**Ionisation energy, minimum direct gap, surface energy and electron affinity for a set of films with (111) faces**

Below, 10 films with (111) faces are compared by their ionisation energy, minimum direct gap, surface energy and electron affinity. Every entry is a calculated result, obtained with PBE in CP2K.

```
crystal        crystal structure    film  ionisation energy (eV)  minimum direct gap (eV)  surface energy (J/m²)  electron affinity (eV)
Ca2OsH6(111)               Fm-3m  12.4 Å                    3.77                    2.709                  0.546                     1.1
BaF2(111)               fluorite  14.4 Å                    7.22                    6.168                  0.280                     1.1
CaF2(111)               fluorite  12.6 Å                    8.03                    6.962                  0.409                     1.3
Cs2TeCl6(111)              Fm-3m  12.5 Å                    6.29                    2.824                  0.063                     3.6
CeO2(111)               fluorite   6.2 Å                    6.19                    1.763                  0.693                     4.5
Cu2O(111)                  Pn-3m   5.0 Å                    5.30                    0.767                  0.731                     4.6
K2PtBr6(111)               Fm-3m   6.1 Å                    6.27                    1.615                  0.052                     4.7
CdF2(111)               fluorite  12.7 Å                    8.33                    3.312                  0.330                     5.3
Cs2SnI6(111)               Fm-3m  20.9 Å                    5.70                    0.309                  0.050                     5.4
K2PdCl6(111)               Fm-3m  17.2 Å                    6.85                    1.236                  0.072                     5.6
```

The minimum direct gap ranges from 0.309 eV for Cs2SnI6(111) to 6.962 eV for CaF2(111). The table shows a tendency for the minimum direct gap to grow as the ionisation energy grows. The tendency does not hold for K2PdCl6(111) and Ca2OsH6(111). Of the two, K2PdCl6(111) has the higher ionisation energy, at 6.85 eV compared with 3.77 eV. Its minimum direct gap, however, is smaller: 1.236 eV compared with 2.709 eV. The mean minimum direct gap is 5.481 eV for the 3 crystals that contain fluorine. It is 1.603 eV for all other crystals in the table.